Birefringence, band gap and electronic permittivity for a set of crystals of two elements

Below are 11 crystals of two elements with their birefringence, band gap and electronic permittivity, as calculated using VASP with PBEsol. All geometries come from an earlier relaxation with PBE.

```
crystal    structure  birefringence, extraordinary less ordinary index  band gap (eV)  electronic relative permittivity
SiC      zinc blende                                             0.000           1.25                              7.11
GaN        rock salt                                             0.000           0.32                              8.55
GaN      zinc blende                                             0.000           1.50                              6.19
ZnS           P6_3mc                                             0.010           1.90                              6.06
MgF2          rutile                                             0.012           6.64                              1.99
ZnS         wurtzite                                             0.024           1.95                              6.01
MgTe        wurtzite                                             0.026           2.25                              5.57
BN          wurtzite                                             0.039           4.98                              4.66
CdF2          rutile                                             0.043           2.74                              2.60
PbCl2         rutile                                             0.047           2.99                              4.11
AlN         wurtzite                                             0.053           3.95                              4.60
```

Where birefringence is higher, electronic permittivity is usually lower. One exception: BN has the higher birefringence (0.039 against 0.012 for MgF2), yet its electronic permittivity (4.66) is higher than that of MgF2 (1.99).